Crystals of space group Pa-3 that contain selenium: calculated lattice parameter a and density

What follows is a table of 8 crystals of space group Pa-3 that contain selenium with their lattice parameter a and density. None of the values is measured. All were calculated at the LDA level using CP2K.

```
crystal  a (Å)  density (g/cm³)
HgSe2     6.64              8.1
CuSe2     6.02              6.7
CdSe2     6.56              6.4
ZnSe2     6.20              6.2
ZrSe2     6.52              6.0
SnSe2     6.92              5.5
SiSe2     6.10              5.4
MgSe2     6.41              4.6
```

If we set the density against the lattice parameter a, no clear pattern emerges for these crystals. If we change only one element and move it down its group, the lattice parameter a rises at each step: ZnSe2 6.20 Å, CdSe2 6.56 Å, HgSe2 6.64 Å. The lattice parameter a spans from 6.02 Å for CuSe2 up to 6.92 Å for SnSe2.